**Table of surface energy and mean nearest-neighbour distance for films with (11-20) faces**

Calculated surface energy and mean nearest-neighbour distance of 8 films with (11-20) faces. Method PET-MAD-S 1.6, program UPET.

```
crystal            crystal structure   film  surface energy (J/m²)  mean nearest-neighbour distance (Å)
GeSn2C(11-20)                   P3m1  5.9 Å                    0.5                                 2.19
GaIn2Sb2As(11-20)               P3m1  6.7 Å                    0.5                                 2.63
AlGa4Sb5(11-20)                  R3m  8.7 Å                    0.6                                 2.64
NaCu4Sb2(11-20)                 R-3m  4.3 Å                    0.8                                 2.58
Al2InAsP2(11-20)                P3m1  6.0 Å                    0.9                                 2.39
InN(11-20)                  wurtzite  3.5 Å                    1.3                                 2.05
Al3GaO6(11-20)                   R-3  9.8 Å                    1.7                                 1.80
TaN(11-20)                   WC type  7.3 Å                    3.3                                 2.14
```

On the whole, the higher the surface energy, the smaller the mean nearest-neighbour distance. NaCu4Sb2(11-20) and GeSn2C(11-20) go against this. NaCu4Sb2(11-20) has the higher surface energy (0.8 J/m² against 0.5 J/m²) but a larger mean nearest-neighbour distance (2.58 Å against 2.19 Å). For the 3 crystals that contain antimony, the mean surface energy is 0.6 J/m², compared with 1.5 J/m² for the rest.